# Formation energy and Debye temperature across crystals that contain vanadium, as calculated

Using PET-OMat-S as implemented in UPET, we computed the formation energy and Debye temperature of 14 crystals that contain vanadium, and the table shows them side by side. The mean atomic mass is not a calculated result. It follows directly from the chemical formula.

<table>
<tr><th>crystal</th><th>structure</th><th>formation energy (eV/atom)</th><th>elastic Debye temperature (K)</th><th>mean atomic mass (u)</th></tr>
<tr><td>TiVN2</td><td>P4/mmm</td><td>-1.39</td><td>826</td><td>31.7</td></tr>
<tr><td>TaNbVN3</td><td>P-6m2</td><td>-1.14</td><td>702</td><td>61.1</td></tr>
<tr><td>TiVCrN3</td><td>P3m1</td><td>-1.08</td><td>751</td><td>32.1</td></tr>
<tr><td>Ta3V3N4</td><td>P4mm</td><td>-0.94</td><td>436</td><td>75.2</td></tr>
<tr><td>V3Cr2N5</td><td>C2/m</td><td>-0.80</td><td>690</td><td>32.7</td></tr>
<tr><td>MgVP2</td><td>P6_3/mmc</td><td>-0.51</td><td>449</td><td>34.3</td></tr>
<tr><td>V4Co4Si3Sn</td><td>P-43m</td><td>-0.40</td><td>507</td><td>53.5</td></tr>
<tr><td>VW2MoSi8</td><td>Cmmm</td><td>-0.40</td><td>620</td><td>61.6</td></tr>
<tr><td>VFe7B4</td><td>Cmm2</td><td>-0.34</td><td>665</td><td>40.4</td></tr>
<tr><td>VWSi2Ge2</td><td>Cmmm</td><td>-0.18</td><td>524</td><td>72.7</td></tr>
<tr><td>V2NiPdSi2</td><td>R3m</td><td>-0.04</td><td>244</td><td>53.9</td></tr>
<tr><td>KVH3</td><td>cubic perovskite</td><td>-0.03</td><td>521</td><td>18.6</td></tr>
<tr><td>ZrV2Co2</td><td>I4/mmm</td><td>0.04</td><td>307</td><td>62.2</td></tr>
<tr><td>TiV3W8</td><td>P-4m2</td><td>0.34</td><td>301</td><td>139.3</td></tr>
</table>

Across the table, Debye temperatures run from 244 K for V2NiPdSi2 to 826 K for TiVN2. Sorting the table by formation energy reveals a broad trend: crystals with a higher formation energy mostly have a lower Debye temperature. One pair that goes against it is VFe7B4 and Ta3V3N4. Although VFe7B4 has the higher formation energy, -0.34 eV/atom compared with -0.94 eV/atom, its Debye temperature of 665 K is higher than the 436 K of Ta3V3N4. A mean Debye temperature of 681 K for the 5 crystals that contain nitrogen stands against 460 K for all the others.